Fermi velocity, density of states near the Fermi level and formation energy of crystals of space group Cmcm

The table lists 6 crystals of space group Cmcm with their Fermi velocity, density of states near the Fermi level and formation energy. Every value comes from my r2SCAN calculations in the unnamed plane-wave code.

| crystal | mean Fermi velocity (×10⁵ m/s) | DOS within 0.2 eV of the Fermi level (states/eV per atom) | formation energy (eV/atom) |
|---|---|---|---|
| AlSb | 7.58 | 0.379 | 0.0034 |
| NiP | 6.93 | 0.385 | −0.1713 |
| AlNi | 6.31 | 0.402 | −0.4387 |
| YGe | 5.00 | 0.456 | −0.9959 |
| ThRh | 6.06 | 0.576 | −1.0061 |
| LaSi | 3.31 | 0.822 | −0.7959 |

As far as I can see, formation energy tends to drop as density of states near the Fermi level rises in this set. Compare LaSi with YGe. The density of states near the Fermi level of LaSi is 0.822 states/eV per atom, that of YGe 0.456 states/eV per atom, but the formation energy of LaSi, −0.7959 eV/atom, is higher than that of YGe, −0.9959 eV/atom. I get the highest formation energy for AlSb (0.0034 eV/atom) and the lowest formation energy for ThRh (−1.0061 eV/atom).